# Crystals that contain sodium: calculated band gaps

Using FLEUR with LDA, we computed the band gaps of 6 crystals that contain sodium, and the table reports the results. The crystal structures had been relaxed with PBE+D3(BJ) before these calculations. Only the mean atomic mass is not a computed quantity here, as it is determined by the formula.

```
crystal     structure  band gap (eV)  mean atomic mass (u)
Na4SrTe2F2     P4/mmm           0.49                 52.53
Na2CuBr2Cl       P3m1           1.41                 50.80
NaIn2CuI8        P3m1           0.00                110.95
NaInI4           P3m1           0.00                107.57
Na4SrS2F2      P4/mmm           1.54                 31.30
NaInCl4          P3m1           0.35                 46.60
```

Taking only the 3 crystals that contain indium, the mean band gap comes to 0.12 eV. Over all other entries it is 1.15 eV. In general, the mean atomic mass is lower where the band gap is larger, with some exceptions. An example that departs from the trend is Na4SrTe2F2. Its band gap of 0.49 eV lies above the 0.35 eV of NaInCl4, yet its mean atomic mass is higher: 52.53 u against 46.60 u.